## Calculated mean nearest-neighbour distance and net spin moment per atom of films with (101) faces

The table lists the mean nearest-neighbour distance and net spin moment per atom of 11 films with (101) faces, calculated with PBEsol in the unnamed plane-wave code.

```
crystal,crystal structure,film,mean nearest-neighbour distance (Å),net moment per atom (μB)
PaBr4(101),I4_1/amd,11.8 Å,2.78,0.20
NbMnIr2(101),–,"9 Å, Mn at the surface",2.64,0.81
NbNiGe2(101),P4/nmm,10.1 Å,2.48,0.00
Ba3Mn6Sb2P4(101),–,"11 Å, Sb at the surface",2.46,0.70
Ti2Co(101),I4/mmm,11.3 Å,2.45,0.00
Al5Co4Ru(101),–,"11 Å, Al at the surface",2.43,0.16
EuFe2As2(101),I4/mmm,11.0 Å,2.41,1.65
Al4GaCo5(101),P4/mmm,11.1 Å,2.41,0.16
V4Al2Fe5Co(101),–,"11 Å, Co at the surface",2.34,0.06
TlNi2SO(101),–,"7 Å, O at the surface",2.12,0.11
VO2(101),rutile,4.8 Å,1.77,0.33
```

In this table the mean nearest-neighbour distance and the net spin moment per atom show no clear relation.